Calculated minimum optical phonon frequency, maximum zone-centre phonon frequency without LO shift and lattice parameter a of crystals of space group P3m1 that contain antimony

The table below lists the minimum optical phonon frequency, maximum zone-centre phonon frequency without LO shift and lattice parameter a of 6 crystals of space group P3m1 that contain antimony, all calculated with WC in SIESTA.

```json
[
  {"crystal": "In2SbAs", "min. optical phonon at Γ (cm⁻¹)": 31.8, "max. phonon at Γ, no LO shift (cm⁻¹)": 207, "a (Å)": 4.474},
  {"crystal": "GaInSb2", "min. optical phonon at Γ (cm⁻¹)": 30.4, "max. phonon at Γ, no LO shift (cm⁻¹)": 208, "a (Å)": 4.481},
  {"crystal": "Ga2SbAs", "min. optical phonon at Γ (cm⁻¹)": 42.2, "max. phonon at Γ, no LO shift (cm⁻¹)": 253, "a (Å)": 4.186},
  {"crystal": "Al2SbAs", "min. optical phonon at Γ (cm⁻¹)": 53.7, "max. phonon at Γ, no LO shift (cm⁻¹)": 356, "a (Å)": 4.197},
  {"crystal": "GaSb2AsP2", "min. optical phonon at Γ (cm⁻¹)": -27.8, "max. phonon at Γ, no LO shift (cm⁻¹)": 370, "a (Å)": 3.868},
  {"crystal": "B2SbAs", "min. optical phonon at Γ (cm⁻¹)": 104.6, "max. phonon at Γ, no LO shift (cm⁻¹)": 662, "a (Å)": 3.555}
]
```

As a rule, though not without exceptions, the crystals whose maximum zone-centre phonon frequency without LO shift is higher are those whose lattice parameter a is smaller. The comparison of GaInSb2 with In2SbAs runs against this pattern. Although GaInSb2 has a higher maximum zone-centre phonon frequency without LO shift (208 cm⁻¹ versus 207 cm⁻¹), its lattice parameter a of 4.481 Å is larger than that of In2SbAs (4.474 Å). The largest lattice parameter a in the table belongs to GaInSb2 (4.481 Å), while B2SbAs has the smallest (3.555 Å). The series B2SbAs 3.555 Å, Al2SbAs 4.197 Å, Ga2SbAs 4.186 Å, In2SbAs 4.474 Å differs only in one element, taken from successive rows of the same group, and its lattice parameter a changes direction along the way.

Imaginary phonon frequencies are listed in the table as negative numbers. Where such a value appears, the structure is not stable in the form given.